For 10 crystals of four elements I computed the density, formation energy and mean nearest-neighbour distance with r2SCAN in GPAW, and the results are collected in the table below. The mean atomic mass in the table is not a calculated result but follows directly from the formula.

| crystal | structure | density (g/cm³) | mean atomic mass (u) | formation energy (eV/atom) | mean nearest-neighbour distance (Å) |
|---|---|---|---|---|---|
| Hg2Pb2Te3Se | Fmm2 | 6.702 | 159.67 | −0.231 | 2.84 |
| AlGaBi2Sb4 | I-42m | 5.809 | 125.21 | 0.092 | 2.78 |
| Bi2SbAs5Te6 | Pm | 6.629 | 119.99 | −0.016 | 2.76 |
| Al3InBi3As | Cm | 6.020 | 112.20 | −0.123 | 2.64 |
| ZrW3Si4Ge | Cm | 10.175 | 91.97 | −0.070 | 2.61 |
| ZrHfTi2Se8 | C222 | 5.520 | 83.10 | −1.236 | 2.57 |
| K2GeSnBr6 | Pm | 3.546 | 74.90 | −1.352 | 2.74 |
| Ba2TaFeO6 | P4/mmm | 7.438 | 60.74 | −2.858 | 2.15 |
| BaZrFe2O6 | P4/mmm | 6.289 | 43.62 | −2.160 | 2.06 |
| Mg4WSiO8 | P3m1 | 4.666 | 31.22 | −2.514 | 1.85 |

Crystals with a higher mean atomic mass tend to have a larger mean nearest-neighbour distance as well, though the trend is not strict. One pair that goes against the trend is ZrW3Si4Ge and K2GeSnBr6. The mean atomic mass is 91.97 u for ZrW3Si4Ge and 74.90 u for K2GeSnBr6, while the mean nearest-neighbour distance is 2.61 Å and 2.74 Å, so the mean nearest-neighbour distance of ZrW3Si4Ge is smaller despite its higher mean atomic mass.